Crystals of space group Cm that contain selenium: computed volume per atom, effective hole mass and band gap

For 9 crystals of space group Cm that contain selenium, the volume per atom, effective hole mass and band gap were calculated with r2SCAN+D3(BJ) using the unnamed plane-wave code, and the results are collected in the following table. No calculation is needed for the mean atomic mass, which is given by the formula.

```
crystal        volume per atom (Å³)  hole mass (mₑ)  band gap (eV)  mean atomic mass (u)
BiSbTeSe2                     29.92           0.404           0.49                123.26
Al2GaTl3TeSe5                 28.72           0.262           1.00                104.94
Ga3In3Te4Se2                  31.91           0.410           0.90                101.83
ZrHf2Se4S2                    24.45           0.366           0.92                 92.02
Mo5Te2Se8                     21.58           1.026           0.96                 91.11
Zr3HfSe12                     23.87           0.561           0.60                 87.49
Ga4TeSe2S                     25.26           0.352           1.28                 74.56
Ga2SeS                        23.04           0.403           1.71                 62.62
Ga4SeS3                       22.28           0.446           1.78                 56.76
```

Of all the entries, Ga4SeS3 reaches the largest band gap and BiSbTeSe2 the smallest band gap, at 1.78 eV and 0.49 eV respectively. A tendency can be seen for the mean atomic mass to be lower in crystals whose band gap is larger. An exception to the tendency is found in Al2GaTl3TeSe5 and Zr3HfSe12, where the band gap is larger for Al2GaTl3TeSe5 (1.00 eV versus 0.60 eV) while the mean atomic mass of Al2GaTl3TeSe5 is higher (104.94 u versus 87.49 u). The 4 crystals that contain sulfur have a mean band gap of 1.42 eV, the others one of 0.79 eV. It should be kept in mind that such calculations say nothing about whether every one of these crystals can be made. Some exist only on paper.